Below are 11 point defects in crystals that contain nickel with their maximum atomic spin moment and maximum gap near the Fermi level. Every value comes from an r2SCAN calculation in VASP 6.6.1.

| crystal | crystal structure | defect | max. spin moment of an atom (μB) | max. gap near the Fermi level (eV) |
|---|---|---|---|---|
| Zn2Ni3O8 | P6_3mc | Ni-on-Zn antisite (6-fold site), cell of 26 atoms | 1.425 | 0.26 |
| Ga2NiS4 | – | Ni vacancy, sheet, cell of 27 atoms | 1.100 | 0.47 |
| KNiPS4 | P4_2/mnm | Ni vacancy (site 2 of 2), cell of 27 atoms | 0.505 | 0.70 |
| NiO | R-3m | As-doped, cell of 28 atoms | 1.565 | 0.75 |
| NiCO3 | R-3c | C interstitial, cell of 41 atoms | 1.701 | 0.76 |
| Ta2NiO6 | P4_2/mnm | Cu-doped, cell of 36 atoms | 1.678 | 0.93 |
| Ti2MnNiO6 | R3 | Au-doped, cell of 40 atoms | 4.381 | 1.13 |
| MgNiO2 | R-3m | O vacancy, cell of 27 atoms | 1.642 | 1.38 |
| Ni2SiO4 | spinel | Nb-doped, cell of 28 atoms | 1.635 | 1.98 |
| NiSnF6 | R-3 | Pt-doped, cell of 32 atoms | 1.779 | 2.16 |
| KNiF3 | cubic perovskite | Tl-doped, cell of 30 atoms | 1.706 | 3.05 |

As a rule, though not without exceptions, a larger maximum atomic spin moment goes with a larger maximum gap near the Fermi level in this table. The C interstitial in NiCO3 and Nb-doped Ni2SiO4 go against the tendency. With 1.701 μB against 1.635 μB, the maximum atomic spin moment of the C interstitial in NiCO3 is larger, while its maximum gap near the Fermi level, 0.76 eV, is smaller than that of Nb-doped Ni2SiO4, 1.98 eV. Another exception: the Ni-on-Zn antisite in Zn2Ni3O8 has a larger maximum atomic spin moment than the Ni vacancy in KNiPS4 (1.425 μB against 0.505 μB), yet its maximum gap near the Fermi level is smaller, 0.26 eV compared with 0.70 eV. The maximum atomic spin moment ranges from 0.505 μB for the Ni vacancy in KNiPS4 to 4.381 μB for Au-doped Ti2MnNiO6. For the C interstitial in NiCO3 and Tl-doped KNiF3, the maximum atomic spin moments almost match at 1.701 μB and 1.706 μB, yet the maximum gaps near the Fermi level are clearly apart, 0.76 eV against 3.05 eV.